Here the calculated formation energy, mean nearest-neighbour distance and density are shown for 8 crystals that contain titanium. The values come from MACE-MPA-0 calculations carried out in MACE 0.3.16.

```
crystal            formation energy (eV/atom)  mean nearest-neighbour distance (Å)  density (g/cm³)
LaTiO3 (P3m1)                          −3.050                                2.137             5.74
HfTiGe2O8 (C222)                       −2.561                                1.938             5.77
Ti2AlAuO6 (Pmm2)                       −2.386                                1.843             4.81
ZrHfTiN3 (P-3m1)                       −1.760                                2.212             8.90
Ti4Co5Ni (P4/mmm)                      −0.309                                2.523             7.11
ZrTiMoC (P6_3mc)                       −0.289                                2.333             6.75
TiWSi2 (Imm2)                          −0.265                                2.547             8.23
TiSi5C6 (P3m1)                         −0.210                                1.907             3.27
```

The mean nearest-neighbour distance ranges from 1.843 Å for Ti2AlAuO6 to 2.547 Å for TiWSi2. As a general tendency, the mean nearest-neighbour distance and the density rise together: crystals whose mean nearest-neighbour distance is larger usually have a higher density. ZrHfTiN3 and Ti4Co5Ni are one counterexample. The mean nearest-neighbour distance of Ti4Co5Ni (2.523 Å) is larger than that of ZrHfTiN3 (2.212 Å), but the density of Ti4Co5Ni (7.11 g/cm³) is lower than that of ZrHfTiN3 (8.90 g/cm³).